## Work function and density of states near the Fermi level of films that contain germanium

Below are 15 films that contain germanium. Their work function and density of states near the Fermi level come from calculations with LDA in GPAW. The structures used here come from an earlier relaxation with PBE.

```
crystal	crystal structure	film	work function (eV)	DOS within 0.2 eV of the Fermi level (states/eV per atom)
CaPd2Ge2(100)	I4/mmm	4.4 Å	4.323	0.7
WMoSi2Ge2(100)	–	8 Å, Ge at the surface	4.694	0.6
Ta2NbSi3Ge3(001)	C2	13.4 Å	4.581	0.7
NbGe2(0001)	P6_222	11.4 Å	4.523	0.8
ZnAuGe2(010)	Pmn2_1	13.0 Å	4.550	0.3
HfPtGe2(010)	Pmn2_1	11.7 Å	4.137	0.6
Si3GeC2(100)	I-4m2	9.8 Å	4.730	0.1
NiGe(100)	–	8 Å, Ge at the surface	4.875	0.6
LiAg2Ge(110)	Heusler	11.4 Å	4.521	0.2
NiIrGe2(100)	Pmn2_1	5.4 Å	4.957	0.5
HfTiSi2Ge2(100)	C2	8.8 Å	4.341	0.5
ScTaGe4(110)	F222	8.9 Å	4.107	0.5
FeGe(10-10)	P6/mmm	15.7 Å	4.687	1.0
GePb(110)	zinc blende	6.8 Å	4.669	0.4
TiGe2(100)	Fddd	3.8 Å	4.375	0.7
```

Looking at the work function and the density of states near the Fermi level together, we find no clear relation between them. The work function of FeGe(10-10) (4.687 eV) is close to that of GePb(110) (4.669 eV). The density of states near the Fermi level is not close, though. It is 1.0 states/eV per atom for FeGe(10-10) and 0.4 states/eV per atom for GePb(110). The work function is largest for NiIrGe2(100), at 4.957 eV. It is smallest for ScTaGe4(110), at 4.107 eV.